# Table of change in volume per atom and distance to the site's neighbours for point defects in crystals that contain indium

The table below lists change in volume per atom and distance to the site's neighbours for 8 point defects in crystals that contain indium. All values were calculated with PBEsol in VASP.

```json
[
  {"crystal": "In2Hg", "crystal structure": "I4/mmm", "defect": "5.56% Cd", "change in volume (%)": -0.3, "mean distance to neighbours (Å)": 3.284},
  {"crystal": "GaInSbAs", "crystal structure": "R3m", "defect": "Pb-doped, cell of 28 atoms", "change in volume (%)": 1.4, "mean distance to neighbours (Å)": 2.813},
  {"crystal": "Ga2In3Sb5", "crystal structure": "R3m", "defect": "16.7% Cd", "change in volume (%)": -0.6, "mean distance to neighbours (Å)": 2.786},
  {"crystal": "InSb", "crystal structure": "zinc blende", "defect": "25% Hg", "change in volume (%)": -1.6, "mean distance to neighbours (Å)": 2.774},
  {"crystal": "AlInP2", "crystal structure": "P-4m2", "defect": "25% Pb", "change in volume (%)": 2.2, "mean distance to neighbours (Å)": 2.655},
  {"crystal": "GaInSb2", "crystal structure": "P3m1", "defect": "25% Se", "change in volume (%)": -1.9, "mean distance to neighbours (Å)": 2.647},
  {"crystal": "ScInO3", "crystal structure": "R-3", "defect": "25% Sn", "change in volume (%)": 1.9, "mean distance to neighbours (Å)": 2.199},
  {"crystal": "In5BP2N4", "crystal structure": "P3m1", "defect": "Ge-doped, cell of 36 atoms", "change in volume (%)": -1.2, "mean distance to neighbours (Å)": 1.926}
]
```

There is no clear link between change in volume per atom and distance to the site's neighbours among these crystals. The largest distance to the site's neighbours belongs to In2Hg with 5.56% Cd, with 3.284 Å. The smallest belongs to Ge-doped In5BP2N4, with 1.926 Å.